**Calculated maximum atomic spin moment and work function of single layers**

9 single layers are listed below with their maximum atomic spin moment and work function. All values were calculated with LDA in VASP. Geometries come from an earlier relaxation with PBEsol.

```json
[
  {"crystal": "MnTe", "max. spin moment of an atom (μB)": 1.504, "work function (eV)": 4.34},
  {"crystal": "FeBiSbTe4", "max. spin moment of an atom (μB)": 2.849, "work function (eV)": 4.58},
  {"crystal": "NiO", "max. spin moment of an atom (μB)": 0.717, "work function (eV)": 5.37},
  {"crystal": "MnFeBr4", "max. spin moment of an atom (μB)": 4.320, "work function (eV)": 5.57},
  {"crystal": "Hf2VSnS8", "max. spin moment of an atom (μB)": 0.885, "work function (eV)": 6.05},
  {"crystal": "FeRhO4", "max. spin moment of an atom (μB)": 1.751, "work function (eV)": 7.43},
  {"crystal": "FeNiO4", "max. spin moment of an atom (μB)": 1.804, "work function (eV)": 7.75},
  {"crystal": "FeCoO4", "max. spin moment of an atom (μB)": 1.918, "work function (eV)": 7.89},
  {"crystal": "FeCuO4", "max. spin moment of an atom (μB)": 1.930, "work function (eV)": 8.15}
]
```

Sorting by the work function gives no recognizable order in the maximum atomic spin moment. For MnFeBr4 the maximum atomic spin moment is 4.320 μB, the largest maximum atomic spin moment listed. For NiO it is 0.717 μB, the smallest maximum atomic spin moment listed.